The rows hold 10 crystals that contain sulfur. Their band gap and volume per atom are calculated values, obtained with PBE+D3(BJ) in CP2K. Unlike the other values, mean atomic mass is taken directly from the formula.

```
crystal	structure	band gap (eV)	volume per atom (Å³)	mean atomic mass (u)
LiBS2	P3m1	0.83	14.607	20.47
Li3PSeS3	Cm	2.44	19.346	28.37
Cd2SeSO8	Amm2	2.01	13.978	38.65
BaLi2S2	P-3m1	2.81	22.282	43.07
Zn4TeS3	Cm	0.84	21.636	60.66
GaInAg2S4	I-4	0.65	22.851	66.07
Sn3Se2S4	C2/m	0.61	23.755	71.37
Zn4CdTe2S3	R3m	0.33	24.189	72.53
Zn2TeS	P3m1	0.23	23.817	72.60
Cd6TeSe2S3	Cm	0.47	28.160	88.02
```

The band gap ranges from 0.23 eV for Zn2TeS to 2.81 eV for BaLi2S2. Where the band gap is larger, the mean atomic mass is mostly lower. Compare BaLi2S2 with LiBS2. The band gap is 2.81 eV for BaLi2S2 and 0.83 eV for LiBS2. The mean atomic mass is 43.07 u and 20.47 u. So BaLi2S2 has the larger band gap and yet the higher mean atomic mass. Of the crystals, 3 contain lithium. Their mean band gap is 2.03 eV, against 0.73 eV for the others.

Calculated with PBE+D3(BJ), band gaps tend to come out smaller than in measurements.